Crystals that contain phosphorus: density and mean nearest-neighbour distance

For 9 crystals that contain phosphorus, the density and mean nearest-neighbour distance were calculated with PBEsol, using VASP 6.6.1. The results are given in the following table. The column for mean atomic mass is obtained from the formula of each crystal and not from the calculations. Calculations of this kind do not show whether all of these crystals can be made, and some of them exist only on paper.

```
crystal            density (g/cm³)  mean atomic mass (u)  mean nearest-neighbour distance (Å)
CsRe2P2 (I4/mmm)               8.6                 113.5                                2.648
HfP (P6_3/mmc)                 9.9                 104.7                                2.566
Ga2In2Sb3P (Fmm2)              5.5                  95.7                                2.543
Ga4SbAs2P (P-42m)              5.2                  72.7                                2.441
Sb4AsPS4 (Cm)                  5.3                  72.1                                2.463
Al4Sb2AsP (I-4)                3.8                  57.2                                2.468
CaMnCoP2 (I-4m2)               5.1                  43.2                                2.356
Li2ZnCdP2 (R3m)                4.2                  42.3                                2.487
Li4MgP2 (R-3m)                 1.4                  16.3                                2.461
```

Of all entries, CsRe2P2 has the largest mean nearest-neighbour distance (2.648 Å) and CaMnCoP2 the smallest (2.356 Å). In general, the mean nearest-neighbour distance is larger where the mean atomic mass is higher. Ga4SbAs2P and Li2ZnCdP2 do not follow the tendency. The mean atomic mass is 72.7 u for Ga4SbAs2P and 42.3 u for Li2ZnCdP2, so higher for Ga4SbAs2P, while the mean nearest-neighbour distance of Ga4SbAs2P (2.441 Å) is smaller than that of Li2ZnCdP2 (2.487 Å).